# Germanium vacancies in crystals that contain germanium: outward shift of the neighbours, maximum shift of a host atom and defect formation energy

Each row holds one of 16 germanium vacancies in crystals that contain germanium, together with its outward shift of the neighbours, maximum shift of a host atom and defect formation energy. The values come from PBEsol calculations run in GPAW 26.7.0.

| crystal | crystal structure | defect | mean outward shift of neighbours (Å) | max. shift of a host atom (Å) | defect formation energy (eV) |
|---|---|---|---|---|---|
| Si4Ge5Sn | R3m | Ge vacancy (site 2 of 5), cell of 29 atoms | -0.613 | 2.059 | 2.441 |
| Ge3C | P6_3mc | Ge vacancy (next to 3 C), cell of 31 atoms | -0.004 | 2.010 | -0.129 |
| Ge5Sn | P3m1 | Ge vacancy (site 3 of 5), cell of 23 atoms | -0.465 | 1.103 | 2.234 |
| Ge3Pb | P-4m2 | Ge vacancy (next to 2 Ge and 2 Pb), cell of 31 atoms | -0.428 | 0.633 | 0.897 |
| Si3Ge2C | P3m1 | Ge vacancy (site 2 of 2), cell of 23 atoms | -0.511 | 0.576 | 1.600 |
| SiGe2Pb | R3m | Ge vacancy (next to 3 Pb and 1 Si), cell of 27 atoms | -0.443 | 0.521 | 0.133 |
| Si5Ge | I-4m2 | Ge vacancy, cell of 29 atoms | -0.427 | 0.509 | 3.267 |
| SiGe5 | Imm2 | Ge vacancy (next to 4 Ge), cell of 29 atoms | -0.362 | 0.470 | 2.616 |
| SiGe | C2/m | Ge vacancy (site 2 of 3), cell of 35 atoms | -0.348 | 0.467 | 3.115 |
| Ge7Sn | P3m1 | Ge vacancy (site 4 of 7), cell of 31 atoms | -0.311 | 0.398 | 2.160 |
| Ge2SeS | – | Ge vacancy (next to 2 S and 1 Se), sheet, cell of 31 atoms | 0.250 | 0.298 | 0.913 |
| Si3Ge | Pmn2_1 | Ge vacancy, +1.5% biaxial strain in the (001) plane, cell of 31 atoms | -0.209 | 0.252 | 3.815 |
| W2Mo2Si5Ge3 | Pm | Ge vacancy (next to 2 Ge, 1 Mo, 3 Si and 4 W), cell of 23 atoms | -0.056 | 0.199 | 2.258 |
| GeSe | – | Ge vacancy, sheet, cell of 35 atoms | 0.100 | 0.162 | 0.501 |
| Mo3Ge | Pm-3n | Ge vacancy, cell of 31 atoms | -0.051 | 0.052 | 3.179 |
| GeTe | rock salt | Ge vacancy, cell of 31 atoms | 0.005 | 0.038 | 0.585 |

Across the table, a smaller outward shift of the neighbours is mostly found in crystals whose maximum shift of a host atom is larger. Against this tendency, the Ge vacancy in Ge3C has a larger maximum shift of a host atom than the Ge vacancy in SiGe5 (2.010 Å against 0.470 Å) but a larger outward shift of the neighbours (-0.004 Å against -0.362 Å). At the top end of the outward shift of the neighbours range stands the Ge vacancy in Ge2SeS with 0.250 Å. The bottom end is the Ge vacancy in Si4Ge5Sn with -0.613 Å. Defect energies refer to atoms exchanged with the pure elements, and every defect is neutral.